# Calculated elastic constant C44, shear modulus, elastic constant C12 and elastic constant C13 of crystals of space group P3m1 that contain nitrogen

We look at 8 crystals of space group P3m1 that contain nitrogen in this table. The columns hold the elastic constant C44, shear modulus, elastic constant C12 and elastic constant C13. Every value was calculated with tblite using GFN1-xTB.

| crystal | C44 (GPa) | shear modulus (GPa) | C12 (GPa) | C13 (GPa) |
|---|---|---|---|---|
| Ga6As5N | 23.42 | 26.6 | 51.7 | 32 |
| Al2Ga4As5N | 21.73 | 25.0 | 57.2 | 35 |
| Ga3InAsN3 | 24.98 | 30.7 | 54.6 | 53 |
| GaB3As2N2 | 84.08 | 37.9 | 197.5 | 65 |
| GaB3P2N2 | 93.17 | 91.7 | 136.2 | 75 |
| B2PN | 149.09 | 174.3 | 85.2 | 80 |
| B3P2N | 127.50 | 141.8 | 127.8 | 88 |
| HfTi5CN5 | 110.22 | 112.1 | 157.6 | 144 |

Which crystal has the highest elastic constant C12? It is GaB3As2N2, at 197.5 GPa. The lowest belongs to Ga6As5N, at 51.7 GPa. There is a trend here. As the elastic constant C13 goes up, the elastic constant C12 tends to go up too. Expect some exceptions. Not every pair follows the trend. For B3P2N the elastic constant C13 is 88 GPa and the elastic constant C12 is 127.8 GPa. For GaB3As2N2 they are 65 GPa and 197.5 GPa. So B3P2N has the higher elastic constant C13, but its elastic constant C12 is lower.